Here we have 13 crystals that contain selenium, and for each of them the band gap, effective electron mass and effective hole mass as calculated with mBJ. The calculations were run in VASP. The geometry of each crystal comes from an earlier relaxation with PBEsol.

```
crystal            band gap (eV)  electron mass (mₑ)  hole mass (mₑ)
NaLiBi2Se4 (P4mm)            0.5                 0.1           0.119
CdPb3Se3S (R3m)              1.1                 0.2           0.287
Zn2CdTeSe2 (P3m1)            1.9                 0.2           0.357
Zn3TeSeS (P3m1)              1.7                 0.2           0.369
ZnCd3Te2Se2 (Pm)             1.7                 0.2           0.388
ZnGaInSe4 (I-4)              2.2                 0.2           0.405
CdSe (wurtzite)              2.0                 0.2           0.424
ZnPbTeSe (P3m1)              1.1                 0.5           0.450
Mg3HgSe4 (P-43m)             2.4                 0.2           0.572
NaLiAs2Se4 (Cm)              0.7                 0.1           0.747
Na2CdSe2 (Ibam)              2.9                 0.3           0.838
MgSe2O5 (C2/c)               4.3                 2.1           2.056
MgSeO4 (Cmcm)                5.5                 0.7           2.540
```

On the whole, crystals with a larger band gap also have a larger effective electron mass, though the pattern is not without exceptions. ZnGaInSe4 does not fit this tendency: its band gap is larger than that of ZnPbTeSe (2.2 eV against 1.1 eV), yet its effective electron mass is smaller (0.2 mₑ against 0.5 mₑ). If we separate out the 3 crystals that contain magnesium, their mean band gap is 4.1 eV, against 1.6 eV for the rest. The largest band gap in the table belongs to MgSeO4, at 5.5 eV, and the smallest to NaLiBi2Se4, at 0.5 eV.